### Crystals that contain scandium compared by band gap and effective electron mass

Using SIESTA 5.4.2, the band gap and effective electron mass of 9 crystals that contain scandium were calculated with optB88-vdW. The results are set out in the table below.

| crystal | band gap (eV) | electron mass (mₑ) |
|---|---|---|
| La2ScInO6 (R3) | 4.02 | 0.75 |
| RbScO2 (R-3m) | 3.32 | 0.64 |
| LiScO2 (P4_12_12) | 4.30 | 0.63 |
| LiScS2 (R-3m) | 1.49 | 0.58 |
| LiLu4ScS8 (F-43m) | 1.92 | 0.58 |
| ScTi2AuO6 (I-42m) | 0.70 | 0.53 |
| ScZn2PN4 (I-4) | 2.38 | 0.51 |
| ScGa2N3 (I-4m2) | 1.75 | 0.24 |
| YScIn2N4 (Pmm2) | 1.15 | 0.19 |

The effective electron mass ranges from 0.19 mₑ for YScIn2N4 to 0.75 mₑ for La2ScInO6. As a rule, though not always, the crystals whose effective electron mass is larger are also those whose band gap is larger. An exception is LiScS2: its effective electron mass is larger than that of ScZn2PN4 (0.58 mₑ against 0.51 mₑ), yet its band gap is smaller (1.49 eV against 2.38 eV). Dividing the table into the 3 crystals that contain nitrogen and those that do not gives mean effective electron mass values of 0.31 mₑ and 0.62 mₑ respectively.